**Crystals of four elements and their density, mean nearest-neighbour distance and band gap**

For 11 crystals of four elements we calculated the density, mean nearest-neighbour distance and band gap with vdW-DF in SIESTA, and the table collects those values. The mean atomic mass isn't something we calculated. It follows directly from the formula.

```
crystal              density (g/cm³)  mean nearest-neighbour distance (Å)  band gap (eV)  mean atomic mass (u)
LuGaFeO4 (R3m)                 6.637                                 2.04            0.0                    52
Li2Mn3SbO8 (C2/m)              4.343                                 1.97            0.0                    31
Li2NbMn3O8 (C2/m)              4.133                                 1.95            0.0                    29
ZrHfSn2O8 (P222)               7.262                                 2.08            2.5                    53
Ag2Au2TeSe (Amm2)              8.155                                 2.69            0.0                   136
Nb4Mo2C3N3 (P3m1)              8.027                                 2.21            0.0                    53
Na2Au2TeSe (Amm2)              6.573                                 2.88            0.0                   108
Li2TiMoO6 (P4/mmm)             3.568                                 2.02            0.0                    25
CaLiAlF6 (P-31m)               2.709                                 1.99            2.1                    21
CsRb3I2Br2 (I4/mmm)            3.420                                 3.60            3.9                   100
AlGaIn2Sb4 (Fmm2)              4.782                                 2.80            0.0                   102
```

- A crystal with a higher mean atomic mass here usually also has a larger mean nearest-neighbour distance, though it isn't a strict rule.
- Against the trend, Ag2Au2TeSe has a higher mean atomic mass than CsRb3I2Br2, 136 u against 100 u, and a mean nearest-neighbour distance that is smaller, 2.69 Å against 3.60 Å.
- Likewise for Li2Mn3SbO8 and Li2TiMoO6: Li2Mn3SbO8 comes with the higher mean atomic mass (31 u versus 25 u), and still the mean nearest-neighbour distance of Li2Mn3SbO8 is smaller than that of Li2TiMoO6, 1.97 Å as opposed to 2.02 Å.
- For CsRb3I2Br2 and AlGaIn2Sb4 the mean atomic mass hardly differs (100 u and 102 u), while the mean nearest-neighbour distance clearly does (3.60 Å and 2.80 Å).
- For mean nearest-neighbour distance, the two ends are CsRb3I2Br2 at 3.60 Å and Li2NbMn3O8 at 1.95 Å.